## Lattice parameter a and degree of spin polarisation near the Fermi level of crystals of space group R3 that contain silicon

For 10 crystals of space group R3 that contain silicon, the lattice parameter a and degree of spin polarisation near the Fermi level were calculated with PBEsol in VASP, and the table gathers the results.

| crystal | a (Å) | degree of spin polarisation (%) |
|---|---|---|
| Fe4Si3Pb | 6.4829 | 74.57 |
| MnCo3Si3Pb | 6.4309 | 59.67 |
| Fe4Si3Sn | 6.4075 | 64.79 |
| Mn3FeSi4 | 6.3059 | 39.62 |
| FeCo3Si4 | 6.2217 | 44.43 |
| Cu2SiPbO6 | 5.1802 | 97.13 |
| Cu2SiSnO6 | 5.0682 | 99.62 |
| CdCuSiGeO6 | 4.9480 | 99.42 |
| Cu2SiGeO6 | 4.8560 | 99.75 |
| ZnCuSi2O6 | 4.7511 | 99.88 |

Crystals with a higher degree of spin polarisation near the Fermi level tend to have a smaller lattice parameter a. The rule does not hold for every pair. Fe4Si3Pb has a higher degree of spin polarisation near the Fermi level than Mn3FeSi4 (74.57 % against 39.62 %), yet a larger lattice parameter a (6.4829 Å against 6.3059 Å).

The same holds for Fe4Si3Sn compared with FeCo3Si4. Although Fe4Si3Sn has a higher degree of spin polarisation near the Fermi level (64.79 % versus 44.43 %), its lattice parameter a of 6.4075 Å is larger than the value of 6.2217 Å for FeCo3Si4. Averaged over the 5 crystals that contain copper, the degree of spin polarisation near the Fermi level comes to 99.16 %. For the others it is 56.62 %.